For 14 crystals of space group F-43m, the table gives the maximum atomic spin moment and mean nearest-neighbour distance. These values come from calculations with LDA, carried out in VASP. The mean atomic mass comes straight from the formula and is not an outcome of the calculations.

```
crystal     max. spin moment of an atom (μB)  mean atomic mass (u)  mean nearest-neighbour distance (Å)
MnAgPtPb                               3.708                141.27                                2.814
MnAgPtSn                               3.556                119.15                                2.755
CoCuAgSn                               0.000                 87.26                                2.642
Tm4MgHgS8                              1.595                 82.65                                2.530
ZnCr4CuSe8                             2.747                 69.19                                2.389
FeCoRhSi                               2.588                 61.44                                2.459
FeCoRuSi                               2.627                 60.98                                2.452
CdNi4HgO8                              0.409                 48.27                                1.959
V4CdHgO8                               1.666                 46.05                                2.015
ZnCdNi4O8                              0.599                 38.61                                1.933
CaCdNi4O8                              0.617                 36.80                                1.958
V4ZnCdO8                               0.450                 36.40                                1.949
MgCdNi4O8                              0.597                 35.68                                1.937
MgV4CdO8                               0.467                 33.46                                1.951
```

The mean nearest-neighbour distance spans from 1.933 Å for ZnCdNi4O8 up to 2.814 Å for MnAgPtPb. As a rule, though not a strict one, the crystals with a higher mean atomic mass are also those with a larger mean nearest-neighbour distance. One exception is ZnCdNi4O8 compared with MgV4CdO8. Although the mean atomic mass of ZnCdNi4O8 is higher, at 38.61 u against 33.46 u, its mean nearest-neighbour distance of 1.933 Å is smaller than the 1.951 Å of MgV4CdO8.